For 9 oxygen vacancies, the table gives maximum shift of a host atom, defect formation energy, gap between filled and empty levels and outward shift of the neighbours as calculated with PBEsol in VASP.

| crystal | crystal structure | defect | max. shift of a host atom (Å) | defect formation energy (eV) | gap between filled and empty levels (eV) | mean outward shift of neighbours (Å) |
|---|---|---|---|---|---|---|
| Mg4HfTiO8 | P222_1 | O vacancy (site 1 of 4), cell of 27 atoms | 0.12 | 6.594 | 0.8 | 0.0 |
| Ba2LaTaO6 | C2/m | O vacancy (4-fold site), cell of 29 atoms | 0.13 | 6.498 | 0.3 | 0.0 |
| BaLaAlO4 | I4mm | O vacancy (site 1 of 3), cell of 34 atoms | 0.06 | 6.321 | 0.0 | 0.1 |
| SiO2 | C2 | O vacancy (site 5 of 5), cell of 35 atoms | 0.24 | 5.911 | 4.6 | -0.2 |
| Ba2ZnWO6 | Fm-3m | O vacancy, cell of 39 atoms | 0.75 | 5.306 | 1.1 | -0.4 |
| HfGe2SnO8 | Cmm2 | O vacancy (site 4 of 4), cell of 23 atoms | 0.45 | 4.125 | 1.3 | 0.0 |
| ZnSnO3 | R32 | O vacancy (site 1 of 2), cell of 39 atoms | 0.22 | 3.313 | 1.6 | 0.0 |
| NaAl3H6Se2O14 | R-3m | O vacancy (2-fold site), cell of 25 atoms | 0.28 | 1.150 | 3.3 | -0.1 |
| CaSeO4 | I4_1/a | O vacancy, cell of 23 atoms | 0.21 | 1.108 | 2.9 | -0.1 |

As a rule, where the outward shift of the neighbours is larger, the maximum shift of a host atom is smaller. One exception is the O vacancy in HfGe2SnO8. Its outward shift of the neighbours is larger than that of the O vacancy in CaSeO4, 0.0 Å against -0.1 Å, but its maximum shift of a host atom is larger, 0.45 Å against 0.21 Å. At 0.75 Å, the maximum shift of a host atom of the O vacancy in Ba2ZnWO6 is the largest in the table. At 0.06 Å, that of the O vacancy in BaLaAlO4 is the smallest.

Each defect is neutral, and its energy counts atoms as exchanged with the pure elements.